Calculated maximum gap near the Fermi level, distance to the site's neighbours and change in volume per atom for sulfur-doped crystals

For 8 sulfur-doped crystals, the maximum gap near the Fermi level, distance to the site's neighbours and change in volume per atom were obtained from PBEsol calculations carried out in VASP, and the results are compiled below.

```
crystal,crystal structure,defect,max. gap near the Fermi level (eV),mean distance to neighbours (Å),change in volume (%)
MnCr2O4,I4_1md,"S-doped, cell of 28 atoms",0.8,2.273,2.80
GaN,zinc blende,"S-doped, cell of 32 atoms",1.4,2.293,4.52
MgF2,Pa-3,"S-doped, cell of 24 atoms",3.6,2.330,6.82
HfTi3O8,C222,"S-doped, cell of 36 atoms",1.3,2.349,1.89
AlGa4As5,I-4,"S-doped, cell of 30 atoms",0.6,2.466,0.58
Ca6PtO8,Fm-3m,"S-doped, cell of 60 atoms",1.8,2.521,2.46
AlInP2,R3m,"S-doped, cell of 28 atoms",1.2,2.528,0.12
Al4In4AsP7,P2,"S-doped, cell of 32 atoms",1.2,2.532,0.27
```

In most cases, the change in volume per atom is smaller where the distance to the site's neighbours is larger. An exception is provided by S-doped MgF2 and S-doped MnCr2O4: S-doped MgF2 has the larger distance to the site's neighbours (2.330 Å against 2.273 Å), yet its change in volume per atom is larger (6.82 % against 2.80 %). The changes in volume per atom range from 0.12 % for S-doped AlInP2 to 6.82 % for S-doped MgF2. A mean change in volume per atom of 0.32 % is found for the 3 crystals that contain aluminium, and of 3.70 % for the others.